This table gives the volumes per atom of 7 crystals with the zinc-blende structure that contain tungsten. The figures were calculated, using PBE within the unnamed code. The mean atomic mass is simply read off from the formula of each crystal, not obtained from the calculations.

| crystal | volume per atom (Å³) | mean atomic mass (u) |
|---|---|---|
| CsW | 31.3 | 158.38 |
| WO | 14.1 | 99.92 |
| WTe | 28.7 | 155.72 |
| WSe | 22.9 | 131.41 |
| WS | 26.3 | 107.95 |
| HfW | 29.0 | 181.17 |
| WF | 14.2 | 101.42 |

There is a tendency, rather than a strict rule, for a higher mean atomic mass to accompany a larger volume per atom. Compare WSe with WS. The mean atomic mass is 131.41 u for WSe and 107.95 u for WS, so WSe has the higher mean atomic mass, but its volume per atom is smaller: 22.9 Å³ against 26.3 Å³.

Densities from PBE are usually slightly too low, because the volumes it gives are slightly larger than measured.